The table lists substitution energy and density of states near the Fermi level for 7 carbon-doped crystals, calculated with PBEsol in GPAW 26.7.0.

| crystal | crystal structure | defect | substitution energy (eV) | DOS within 0.4 eV of the Fermi level (states/eV per atom) |
|---|---|---|---|---|
| TaNb2N3 | Cmcm | C-doped, cell of 24 atoms | 1.20 | 0.253 |
| Hf2Ti3N5 | C2/m | C-doped, cell of 30 atoms | 1.72 | 0.377 |
| TaMoN2 | P3m1 | C-doped, cell of 32 atoms | 0.49 | 0.294 |
| MgCuAs | P4/nmm | C-doped, cell of 24 atoms | 3.20 | 0.152 |
| ZrN | rock salt | C-doped, cell of 32 atoms | 1.68 | 0.309 |
| MoN | P6_3mc | C-doped, cell of 32 atoms | 1.11 | 0.431 |
| B4PN3 | Pmm2 | C-doped, cell of 32 atoms | −1.95 | 0.035 |

These entries show no clear dependence of the substitution energy on the density of states near the Fermi level. Of all entries, C-doped MoN has the highest density of states near the Fermi level and C-doped B4PN3 the lowest density of states near the Fermi level, at 0.431 states/eV per atom and 0.035 states/eV per atom. Defect energies are for neutral defects, with atoms exchanged with the pure elements.